Crystals of three elements compared by formation energy and Young's modulus

We calculated the formation energy and Young's modulus of 13 crystals of three elements with PBEsol in VASP 6.6.1, and the table summarizes the results.

| crystal | structure | formation energy (eV/atom) | Young's modulus (GPa) |
|---|---|---|---|
| Zr2TaB6 | R-3m | −0.970 | 543 |
| Zr2Hf3N5 | I4/mmm | −1.979 | 414 |
| Mo2Si3Ge | P4mm | −0.498 | 413 |
| Zr3SnO8 | R-3 | −2.976 | 250 |
| Sr4SeO3 | Pm-3m | −2.311 | 112 |
| ScAgO2 | R-3m | −2.348 | 108 |
| In4AsP3 | R3m | −0.196 | 80 |
| Si2GeO6 | C2 | −2.479 | 76 |
| AlAgTe2 | I-42d | −0.295 | 47 |
| Mg4Ta2S9 | P-3c1 | −1.148 | 47 |
| CsLi3F4 | Pm-3m | −2.312 | 46 |
| Cs2ReCl6 | Fm-3m | −1.386 | 17 |
| Cs3AgO | P6_3/mmc | −0.614 | 10 |

Looking at the formation energy column, the largest value is −0.196 eV/atom for In4AsP3 and the smallest is −2.976 eV/atom for Zr3SnO8. The Young's modulus and the formation energy do not appear to be related in any clear way for these crystals. Zr2Hf3N5 and Mo2Si3Ge have nearly the same Young's modulus (414 GPa and 413 GPa) but clearly different formation energies: −1.979 eV/atom and −0.498 eV/atom.